Crystals of space group F-43m compared by minimum direct gaps

I calculated the minimum direct gaps for 7 crystals of space group F-43m with G0W0@PBEsol, using VASP 6.6.1, and put the results in the table below. The structures themselves come from an earlier relaxation with PBE, not with the method used here. The mean atomic mass is taken from the formula, not from any of the calculations.

```
crystal   minimum direct gap (eV)  mean atomic mass (u)
CsRbSiF6                    10.87                 40.05
CsRbGeF6                    10.22                 45.00
CsClO4                       8.63                 38.73
RbClO4                       8.54                 30.82
TiSiO4                       7.27                 23.32
ZrSiO4                       7.12                 30.55
SnSiO4                       5.90                 35.13
```

CsRbSiF6 has the largest minimum direct gap in the table (10.87 eV), and SnSiO4 has the smallest minimum direct gap (5.90 eV). Going up in minimum direct gap, the mean atomic mass mostly goes up as well: a larger minimum direct gap tends to come with a higher mean atomic mass. TiSiO4 doesn't fit that tendency. Its minimum direct gap is larger than that of SnSiO4 (7.27 eV against 5.90 eV), yet its mean atomic mass is lower (23.32 u against 35.13 u). For the 3 crystals that contain caesium, the mean minimum direct gap is 9.91 eV. For all the others it is 7.21 eV.